### Calculated work function and density of states near the Fermi level of films with (110) faces

Calculated values of work function and density of states near the Fermi level are given for 15 films with (110) faces. All calculations were carried out in VASP 6.6.1 at the PBEsol level.

```
crystal          crystal structure                     film  work function (eV)  DOS within 0.2 eV of the Fermi level (states/eV per atom)
LuH2(110)                 fluorite                    7.0 Å               2.032                                                       0.24
Ca3La2(110)                      –  10 Å, La at the surface               2.744                                                       2.32
Ti(110)                        fcc                   22.9 Å               3.387                                                       1.63
Ti2VC2N(110)                  I4mm                    4.2 Å               3.534                                                       0.48
LuInCu2(110)               Heusler                    4.6 Å               3.716                                                       0.51
LiPb(110)                        –  10 Å, Pb at the surface               4.147                                                       0.47
Ni3Sn2Sb2(110)                C2/m                   11.4 Å               4.500                                                       0.48
In2HgTe3(110)                    –  13 Å, Hg at the surface               4.580                                                       0.30
VBeOs4Si2(110)                   –    8 Å, V at the surface               4.898                                                       0.70
Fe3Si(110)                   Fm-3m                    5.9 Å               4.902                                                       0.91
Fe(110)                          –  14 Å, Fe at the surface               4.922                                                       1.05
W(110)                         bcc                    9.0 Å               4.957                                                       0.70
MoB4(110)                     Immm                    7.6 Å               5.099                                                       0.26
Ga6Cu5Pt4(110)                   –  10 Å, Pt at the surface               5.101                                                       0.47
Ni4Au2SiSn(110)                  –   9 Å, Si at the surface               5.112                                                       0.69
```

Within this set of crystals, the density of states near the Fermi level cannot be inferred from the work function, since no clear connection between the two is present. The density of states near the Fermi level ranges from 0.24 states/eV per atom for LuH2(110) to 2.32 states/eV per atom for Ca3La2(110).